Listed below are 9 sheets that contain sulfur with their band gap and electron affinity, as calculated with LDA in Quantum ESPRESSO 7.5. The geometries used here came from an earlier relaxation with r2SCAN+D3(BJ).

```
crystal                           form  band gap (eV)  electron affinity (eV)
MoSeS                     single layer          1.582                    4.27
WMoTe2S2                      2 layers          1.073                    4.13
InS                           3 layers          1.038                    5.12
NbSeSBr2                      2 layers          1.030                    4.65
ZrHfS4                        2 layers          1.012                    5.54
ZrS2                          3 layers          0.984                    5.61
Bi2S3      parallel, S over a deeper S          0.711                    5.64
Hf2TiS6                   single layer          0.542                    5.83
TiZnAs2S8                 single layer          0.382                    5.72
```

The crystals with the larger band gap generally had the smaller electron affinity. Not every crystal followed this tendency. MoSeS, with a band gap of 1.582 eV, had a larger band gap than WMoTe2S2 (1.073 eV), yet its electron affinity of 4.27 eV was larger than the 4.13 eV of WMoTe2S2. The band gap ranged from 0.382 eV for TiZnAs2S8 to 1.582 eV for MoSeS.